### Crystals that contain zinc: calculated volume per atom and band gap

The volume per atom and band gap given below for 7 crystals that contain zinc were obtained from HSE06+D3(BJ) calculations performed with the unnamed plane-wave code. Unlike the other columns, the mean atomic mass is obtained from the formula alone and not from the calculations.

```json
[
  {"crystal": "ZnH6C2", "structure": "P2_1/c", "mean atomic mass (u)": 10.6, "volume per atom (Å³)": 9.727, "band gap (eV)": 5.47},
  {"crystal": "ZnH10C10N2F4", "structure": "P2_1/c", "mean atomic mass (u)": 11.1, "volume per atom (Å³)": 9.791, "band gap (eV)": 3.79},
  {"crystal": "ZnO", "structure": "rock salt", "mean atomic mass (u)": 40.7, "volume per atom (Å³)": 9.501, "band gap (eV)": 2.87},
  {"crystal": "ZnH10C10Br4N2", "structure": "P2_1/c", "mean atomic mass (u)": 20.1, "volume per atom (Å³)": 13.527, "band gap (eV)": 2.84},
  {"crystal": "ZnSiSe3", "structure": "R-3", "mean atomic mass (u)": 66.1, "volume per atom (Å³)": 20.142, "band gap (eV)": 1.52},
  {"crystal": "Zn2SiGeSe6", "structure": "R3", "mean atomic mass (u)": 70.5, "volume per atom (Å³)": 20.672, "band gap (eV)": 1.02},
  {"crystal": "ZnGeSe3", "structure": "R-3", "mean atomic mass (u)": 75.0, "volume per atom (Å³)": 21.240, "band gap (eV)": 0.63}
]
```

The volume per atom and the band gap are inversely correlated in this set: a larger volume per atom is mostly accompanied by a smaller band gap. The trend does not hold for ZnH6C2 and ZnO. The volume per atom is larger for ZnH6C2 (9.727 Å³) than for ZnO (9.501 Å³), but the band gap of ZnH6C2, 5.47 eV, is larger than the 2.87 eV of ZnO.

A mean volume per atom of 20.685 Å³ is found for the 3 crystals that contain selenium, and a mean of 10.636 Å³ for all others. ZnGeSe3 shows the largest volume per atom of all entries, 21.240 Å³. At the other end of the range lies ZnO, with 9.501 Å³.